**Calculated lattice parameter a and formation energy of crystals of space group Fddd**

The table below gives the lattice parameter a and formation energy of 8 crystals of space group Fddd. I calculated all values with PBE in CP2K 2026.2.

| crystal | a (Å) | formation energy (eV/atom) |
|---|---|---|
| Al2Ru | 4.74 | −0.6977 |
| TaSi2 | 4.80 | −0.4575 |
| NbSi2 | 4.82 | −0.5293 |
| NbGe2 | 5.06 | −0.3017 |
| NbAl2 | 5.17 | −0.1517 |
| TiAl2 | 5.22 | −0.1794 |
| K2VAgS4 | 5.84 | −0.9974 |
| K2NbAgS4 | 5.97 | −1.0520 |

K2NbAgS4 has the largest lattice parameter a in the table, at 5.97 Å, while Al2Ru has the smallest, at 4.74 Å. The formation energy does not follow the lattice parameter a in any evident way here.